Calculated work function, mean nearest-neighbour distance, surface energy and density of states near the Fermi level of films with (11-20) faces

For 9 films with (11-20) faces, the work function, mean nearest-neighbour distance, surface energy and density of states near the Fermi level given here were calculated with PBEsol, using Quantum ESPRESSO.

```
crystal,crystal structure,film,work function (eV),mean nearest-neighbour distance (Å),surface energy (J/m²),DOS within 0.2 eV of the Fermi level (states/eV per atom)
BaSi2(11-20),P6/mmm,4.1 Å,3.3,2.68,0.7,0.387
Hf2Ti2C3N(11-20),R-3m,4.7 Å,3.8,2.14,3.7,0.423
CoNiSi2Ge2(11-20),R3m,7.8 Å,4.9,2.34,1.4,0.423
ZrBeB(11-20),P-6m2,8.5 Å,3.8,2.08,3.1,0.488
YTaBe2Si2(11-20),P-3m1,7.4 Å,4.2,2.35,1.8,0.504
Zr2HfNbN4(11-20),P-6m2,7.7 Å,3.9,2.14,2.7,0.595
Sr2N(11-20),R-3m,5.7 Å,2.3,2.37,0.7,0.632
SnPb(11-20),R-3m,5.1 Å,4.1,3.21,0.4,0.786
SrLa(11-20),WC type,9.6 Å,2.6,3.60,0.6,1.849
```

Among the crystals listed, SrLa(11-20) has the largest mean nearest-neighbour distance, at 3.60 Å, and ZrBeB(11-20) the smallest, at 2.08 Å. For most pairs of crystals in the table, the one with the higher surface energy has the smaller mean nearest-neighbour distance. An exception is Hf2Ti2C3N(11-20) compared with ZrBeB(11-20): its surface energy is higher, 3.7 J/m² against 3.1 J/m², yet its mean nearest-neighbour distance, 2.14 Å, is larger than the 2.08 Å of ZrBeB(11-20).